# Films with (010) faces and their calculated surface energy and mean nearest-neighbour distance

All surface energy and mean nearest-neighbour distance values for the 17 films with (010) faces below were calculated in SevenNet at the SevenNet-l3i5 level.

```
crystal,crystal structure,film,surface energy (J/m²),mean nearest-neighbour distance (Å)
LiNO2(010),Imm2,12.9 Å,0.2,1.481
GaAlN2(010),Cm,4.7 Å,2.0,1.858
SnSiO4(010),Cmmm,6.4 Å,0.9,1.864
CrWB2(010),Amm2,4.5 Å,3.5,1.984
Mg2ZnO3(010),C2/m,4.5 Å,1.8,2.034
ZrHfO4(010),P2_1/m,7.1 Å,0.9,2.034
HfNbC2(010),Pmmn,4.6 Å,1.8,2.195
CoNiSi2(010),Pmc2_1,11.5 Å,2.7,2.251
GaCuSeS(010),Cc,3.8 Å,0.3,2.260
PdPtSiGe(010),Pmc2_1,6.2 Å,1.5,2.354
TiNiGe(010),Pnma,5.6 Å,1.8,2.428
Al2CoCu(010),Pmn2_1,9.4 Å,1.5,2.469
TiAl3NiPt(010),Amm2,3.9 Å,1.4,2.536
ZrPtSi(010),Pnma,7.8 Å,1.8,2.540
Al6FeMo(010),C2/m,9.1 Å,1.5,2.555
Zr2SiGe(010),P2_1/m,5.8 Å,1.5,2.635
TaMo4(010),Fmmm,6.8 Å,2.3,2.697
```

The mean nearest-neighbour distance ranges from 1.481 Å for LiNO2(010) up to 2.697 Å for TaMo4(010). The values give no clear sign that the mean nearest-neighbour distance depends on the surface energy here.